This table covers 11 crystals of space group C2/m. The columns give minimum direct gaps, calculated with SCAN in VASP 6.6.1. The structures used here come from a relaxation with HSE06. That step came first. The mean atomic mass is not a calculated result. It follows from the formula.

| crystal | mean atomic mass (u) | minimum direct gap (eV) |
|---|---|---|
| Sn2Te5 | 125.06 | 0.7 |
| Ba2TaBiO6 | 76.06 | 2.8 |
| Ba2LaTaO6 | 69.05 | 4.2 |
| Ba2YTaO6 | 64.05 | 4.1 |
| Lu2ScAlO6 | 51.79 | 4.4 |
| Mg6Se5S | 47.73 | 2.6 |
| La2ScAlO6 | 44.58 | 4.6 |
| ScAlIn2O6 | 39.76 | 2.2 |
| Y2ScAlO6 | 34.57 | 4.8 |
| Sc5GaN6 | 31.55 | 1.7 |
| ScAlGa2O6 | 30.74 | 2.4 |

Y2ScAlO6 has the largest minimum direct gap in the table, 4.8 eV. The smallest minimum direct gap belongs to Sn2Te5, with 0.7 eV. The minimum direct gap and the mean atomic mass show no clear relation in this table. The crystals that contain oxygen number 8. Their minimum direct gap is 3.7 eV on average, against 1.7 eV for the others.